Band gap and effective electron mass of crystals that contain phosphorus

The following table contains calculated values of band gap and effective electron mass for 13 crystals that contain phosphorus. The calculations were carried out in VASP with HSE06. The mean atomic mass in the table is not a result of the calculations. It follows directly from the formula.

| crystal | structure | band gap (eV) | electron mass (mₑ) | mean atomic mass (u) |
|---|---|---|---|---|
| Al2Ga2Sb3P | Cmm2 | 0.83 | 0.16 | 73.71 |
| Cu3P | ReO3 type | 1.45 | 0.30 | 55.40 |
| Al4Sb2AsP | Cm | 1.50 | 0.34 | 57.17 |
| CdP2 | Pna2_1 | 2.13 | 0.49 | 58.12 |
| MgSnSbP | I2_12_12_1 | 1.08 | 0.12 | 73.94 |
| Ba4BiPS | I4mm | 1.05 | 0.16 | 117.33 |
| AlInP2 | P3m1 | 2.21 | 0.35 | 50.94 |
| In3As2P | I-4m2 | 0.70 | 0.04 | 87.55 |
| Na3P | ReO3 type | 0.93 | 0.24 | 24.99 |
| MgSnAsP | I2_12_12_1 | 1.71 | 0.12 | 62.23 |
| Ca2SiSnP4 | I-4 | 2.14 | 0.59 | 43.86 |
| AgAu2PSe4 | I-42m | 0.42 | 0.05 | 106.08 |
| In4GeP2Te | I-42m | 0.58 | 0.05 | 90.18 |

In general, the effective electron mass tends to be larger where the band gap is larger. This is a tendency, not a strict rule. The trend does not hold everywhere. Compared with Na3P, MgSnAsP has a larger band gap (1.71 eV against 0.93 eV), but its effective electron mass is smaller (0.12 mₑ against 0.24 mₑ).

Some of the crystals considered here exist only on paper, and calculations of this kind cannot show whether all of them can be made.